Minimum direct gap and effective electron mass of sheets that contain selenium

The table lists the minimum direct gap and effective electron mass of 6 sheets that contain selenium. All values were calculated with PBE in GPAW 26.7.0. Before these calculations, each structure had been relaxed with rev-vdW-DF2.

| crystal | form | minimum direct gap (eV) | electron mass (mₑ) |
|---|---|---|---|
| B2SeC | 2 layers | 2.92 | 1.145 |
| MoSe2 | 4 layers | 1.42 | 0.621 |
| Ge2SeS | single layer | 1.38 | 0.277 |
| ScGe2SbSe5 | single layer | 0.77 | 0.363 |
| GeSnSeS | 3 layers | 1.03 | 0.410 |
| Ge2Sn2Se3S | 2 layers | 0.93 | 0.246 |

Sorting by effective electron mass roughly sorts by minimum direct gap in the same direction. The match is not exact. ScGe2SbSe5 and Ge2SeS do not fit the tendency. The effective electron mass is 0.363 mₑ for ScGe2SbSe5 and 0.277 mₑ for Ge2SeS. The minimum direct gap is 0.77 eV for ScGe2SbSe5 and 1.38 eV for Ge2SeS, so the minimum direct gap of ScGe2SbSe5 is smaller. B2SeC has the largest minimum direct gap in the table, at 2.92 eV. ScGe2SbSe5 has the smallest, at 0.77 eV.